## Crystals of four elements, calculated elastic constant C44, density and elastic constant C33

The table below lists the elastic constant C44, density and elastic constant C33 of 6 crystals of four elements, as calculated with PBEsol in VASP.

```
crystal,structure,C44 (GPa),density (g/cm³),C33 (GPa)
Sc2Al3InN6,P-3m1,137,5.13,497.8
SiGeSn2O8,I-4m2,74,5.80,424.7
AlGa3SbAs3,P3m1,29,4.98,137.2
ZnCd2TeS2,P3m1,16,5.17,101.4
SrAlGeH,P3m1,43,4.16,60.9
SrAlSnH,P3m1,33,4.52,50.6
```

The highest density in the table is found for SiGeSn2O8 (5.80 g/cm³), the lowest for SrAlGeH (4.16 g/cm³). For most entries, a higher density is accompanied by a higher elastic constant C33. This does not hold for SiGeSn2O8 and Sc2Al3InN6. The density of SiGeSn2O8 is higher (5.80 g/cm³ against 5.13 g/cm³), but its elastic constant C33 is lower (424.7 GPa against 497.8 GPa). Sc2Al3InN6 and ZnCd2TeS2 have nearly the same density (5.13 g/cm³ and 5.17 g/cm³), but clearly different values of the elastic constant C33 (497.8 GPa and 101.4 GPa).